## Point defects in crystals that contain nickel, maximum atomic spin moment and gap between filled and empty levels

For each of 7 point defects in crystals that contain nickel, the table gives maximum atomic spin moment and gap between filled and empty levels. These are PBE results obtained with VASP 6.6.1.

```json
[
  {"crystal": "Ni3SO6", "crystal structure": "R3", "defect": "Ni vacancy (site 1 of 3), cell of 39 atoms", "max. spin moment of an atom (μB)": 1.421, "gap between filled and empty levels (eV)": 0.28},
  {"crystal": "Rb2NiTe2", "crystal structure": "Immm", "defect": "P-doped, cell of 35 atoms", "max. spin moment of an atom (μB)": 0.269, "gap between filled and empty levels (eV)": 0.26},
  {"crystal": "InNi2SbO6", "crystal structure": "R3", "defect": "25% Zn", "max. spin moment of an atom (μB)": 1.579, "gap between filled and empty levels (eV)": 0.15},
  {"crystal": "NiSbO3", "crystal structure": "R3", "defect": "F-doped, cell of 40 atoms", "max. spin moment of an atom (μB)": 1.441, "gap between filled and empty levels (eV)": 0.05},
  {"crystal": "Ti2CdNiO6", "crystal structure": "R3", "defect": "Ag-doped, cell of 40 atoms", "max. spin moment of an atom (μB)": 1.594, "gap between filled and empty levels (eV)": 0.00},
  {"crystal": "LiVNiO4", "crystal structure": "Cmcm", "defect": "Cd-doped, cell of 28 atoms", "max. spin moment of an atom (μB)": 1.456, "gap between filled and empty levels (eV)": 0.00},
  {"crystal": "NiAs2O6", "crystal structure": "P-31m", "defect": "Ni-on-As antisite, cell of 27 atoms", "max. spin moment of an atom (μB)": 1.674, "gap between filled and empty levels (eV)": 0.00}
]
```

The table shows a tendency toward a smaller maximum atomic spin moment in crystals with a larger gap between filled and empty levels. The tendency does not hold for the Ni vacancy in Ni3SO6 and P-doped Rb2NiTe2. Although the gap between filled and empty levels of the Ni vacancy in Ni3SO6 (0.28 eV) is larger than that of P-doped Rb2NiTe2 (0.26 eV), its maximum atomic spin moment (1.421 μB) is larger than that of P-doped Rb2NiTe2 (0.269 μB).